## Crystals of space group Pm-3m that contain oxygen: density and lattice parameter a

Here are 7 crystals of space group Pm-3m that contain oxygen with their density and lattice parameter a. These values come from revPBE calculations run in SIESTA.

```
crystal  density (g/cm³)  a (Å)
Cd3HgO4             8.74   4.85
ZnCd3O4             7.33   4.73
Ca3PbO              4.80   4.92
Mg3CdO4             4.59   4.49
Ca3SnO              3.63   4.89
Ca3GeO              3.17   4.78
Ca3SiO              2.53   4.76
```

- If you compare the density column with the lattice parameter a column, there is no clear pattern between them in this set.
- The lattice parameter a ranges from 4.49 Å for Mg3CdO4 up to 4.92 Å for Ca3PbO.
- A clean example is Ca3SiO 4.76 Å, Ca3GeO 4.78 Å, Ca3SnO 4.89 Å, Ca3PbO 4.92 Å: one element runs down its group and the lattice parameter a increases steadily.
- Averaged over the 4 crystals that contain calcium, the lattice parameter a comes to 4.84 Å, compared with 4.69 Å for the remaining ones.